## The elastic constant C11 and elastic constant C33 of crystals that contain tellurium

The following table gives the calculated elastic constant C11 and elastic constant C33 of 6 crystals that contain tellurium. The calculations were carried out with GFN1-xTB in tblite 0.8.0.

```
crystal     structure  C11 (GPa)  C33 (GPa)
InBi3Te3          R3m         72      84.18
W2Mo2TeS7        P3m1        190     103.44
Be4CdTe5        I-4m2        144     118.55
Be4Te3Se        P-4m2        176     142.20
ZnPb3Te3Se     P4/mmm        133     185.23
BeTe         wurtzite        173     201.45
```

When the entries are compared, no systematic connection is found between the elastic constant C11 and the elastic constant C33. Among the crystals listed, BeTe has the highest elastic constant C33, at 201.45 GPa, whereas the lowest elastic constant C33, 84.18 GPa, belongs to InBi3Te3. The crystals Be4Te3Se and BeTe have nearly the same elastic constant C11 (176 GPa and 173 GPa), yet their elastic constants C33 differ clearly (142.20 GPa and 201.45 GPa).